None of the values in this table are measured. The maximum shift of a host atom, outward shift of the neighbours and gap between filled and empty levels of these 12 point defects in crystals that contain magnesium come from PBEsol calculations carried out in VASP 6.6.1.

```json
[
  {"crystal": "MgSc4ZnS8", "crystal structure": "F-43m", "defect": "S vacancy (next to 1 Mg and 3 Sc), cell of 27 atoms", "max. shift of a host atom (Å)": 0.6, "mean outward shift of neighbours (Å)": -0.119, "gap between filled and empty levels (eV)": 0.0},
  {"crystal": "Mg2Zn3CdTe6", "crystal structure": "P3m1", "defect": "Zn vacancy (site 1 of 3), cell of 35 atoms", "max. shift of a host atom (Å)": 0.3, "mean outward shift of neighbours (Å)": -0.132, "gap between filled and empty levels (eV)": 0.0},
  {"crystal": "Mg5ZnS6", "crystal structure": "C2/m", "defect": "Mg-on-S antisite (next to 6 Mg), cell of 24 atoms", "max. shift of a host atom (Å)": 0.3, "mean outward shift of neighbours (Å)": 0.214, "gap between filled and empty levels (eV)": 0.0},
  {"crystal": "MgZn2CdO4", "crystal structure": "R3m", "defect": "Cd-on-Mg antisite, cell of 32 atoms", "max. shift of a host atom (Å)": 0.2, "mean outward shift of neighbours (Å)": 0.172, "gap between filled and empty levels (eV)": 0.3},
  {"crystal": "Mg3Zn2O5", "crystal structure": "C2/m", "defect": "O vacancy (next to 2 Mg and 4 Zn), cell of 29 atoms", "max. shift of a host atom (Å)": 0.1, "mean outward shift of neighbours (Å)": -0.068, "gap between filled and empty levels (eV)": 2.0},
  {"crystal": "MgAlGaO4", "crystal structure": "Imma", "defect": "Al-on-Mg antisite, cell of 28 atoms", "max. shift of a host atom (Å)": 0.1, "mean outward shift of neighbours (Å)": -0.126, "gap between filled and empty levels (eV)": 0.0},
  {"crystal": "Mg2Ge", "crystal structure": "antifluorite", "defect": "Mg vacancy, cell of 23 atoms", "max. shift of a host atom (Å)": 0.1, "mean outward shift of neighbours (Å)": 0.033, "gap between filled and empty levels (eV)": 0.0},
  {"crystal": "Mg3ZnF8", "crystal structure": "Cmmm", "defect": "F vacancy (site 3 of 3), cell of 23 atoms", "max. shift of a host atom (Å)": 0.0, "mean outward shift of neighbours (Å)": 0.027, "gap between filled and empty levels (eV)": 0.0},
  {"crystal": "Mg4ZnO5", "crystal structure": "R-3m", "defect": "Zn-on-Mg antisite (site 2 of 2), cell of 40 atoms", "max. shift of a host atom (Å)": 0.0, "mean outward shift of neighbours (Å)": 0.026, "gap between filled and empty levels (eV)": 3.3},
  {"crystal": "MgZn3O4", "crystal structure": "Pm", "defect": "Zn-on-Mg antisite, cell of 32 atoms", "max. shift of a host atom (Å)": 0.0, "mean outward shift of neighbours (Å)": 0.009, "gap between filled and empty levels (eV)": 1.1},
  {"crystal": "Mg5ZnO6", "crystal structure": "Cmmm", "defect": "O vacancy (site 2 of 4), cell of 23 atoms", "max. shift of a host atom (Å)": 0.0, "mean outward shift of neighbours (Å)": 0.012, "gap between filled and empty levels (eV)": 1.6},
  {"crystal": "MgZn5O6", "crystal structure": "P3m1", "defect": "Mg-on-Zn antisite (site 5 of 5), cell of 36 atoms", "max. shift of a host atom (Å)": 0.0, "mean outward shift of neighbours (Å)": -0.007, "gap between filled and empty levels (eV)": 1.0}
]
```

Knowing the outward shift of the neighbours of a crystal here tells you little about its maximum shift of a host atom. The outward shift of the neighbours runs from −0.132 Å for the Zn vacancy in Mg2Zn3CdTe6 up to 0.214 Å for the Mg-on-S antisite in Mg5ZnS6.